## Table: mean nearest-neighbour distance, formation energy and density for crystals of space group P4/mmm

The table lists mean nearest-neighbour distance, formation energy and density for 17 crystals of space group P4/mmm, calculated with LDA in VASP 6.6.1. The calculations do not produce the mean atomic mass. The formula determines it.

| crystal | mean nearest-neighbour distance (Å) | formation energy (eV/atom) | mean atomic mass (u) | density (g/cm³) |
|---|---|---|---|---|
| TiGa2Ag | 2.74 | −0.3475 | 73.80 | 8.128 |
| Ti2VMoSi8 | 2.57 | −0.5120 | 38.94 | 4.895 |
| InHgS | 2.70 | 0.0750 | 115.82 | 7.370 |
| SrGaSO2 | 2.22 | −1.7053 | 44.28 | 5.035 |
| BaSrHfSnO6 | 2.20 | −3.2142 | 61.81 | 7.589 |
| ScGaN2 | 2.16 | −1.2428 | 35.67 | 5.804 |
| Pt2SiGe | 2.62 | −0.2648 | 122.72 | 13.575 |
| Ba6GeSnO2 | 2.88 | −1.5056 | 104.73 | 5.748 |
| BaCaZr2O6 | 2.21 | −3.6043 | 45.59 | 5.434 |
| SrCaHf2O6 | 2.19 | −3.7060 | 58.07 | 7.269 |
| InAgO | 2.25 | −0.3720 | 79.56 | 8.084 |
| CaMnSO2 | 2.10 | −1.9092 | 31.81 | 4.156 |
| MgGeTeSe | 2.82 | −0.5933 | 75.88 | 5.492 |
| Mg3ZnO4 | 2.08 | −2.7585 | 25.29 | 4.601 |
| NbAl5Rh4 | 2.58 | −0.9429 | 63.95 | 7.834 |
| SrCaZr2O6 | 2.21 | −3.5827 | 40.61 | 4.941 |
| TiTaRu2 | 2.64 | −0.5166 | 107.74 | 12.343 |

The largest mean nearest-neighbour distance belongs to Ba6GeSnO2 (2.88 Å), the smallest to Mg3ZnO4 (2.08 Å). Sorting by mean atomic mass roughly sorts by mean nearest-neighbour distance too: the higher the mean atomic mass, the larger the mean nearest-neighbour distance, on the whole. Exceptions exist, among them BaSrHfSnO6 and Ti2VMoSi8. The mean atomic mass of BaSrHfSnO6 is higher (61.81 u versus 38.94 u), while its mean nearest-neighbour distance is smaller (2.20 Å versus 2.57 Å).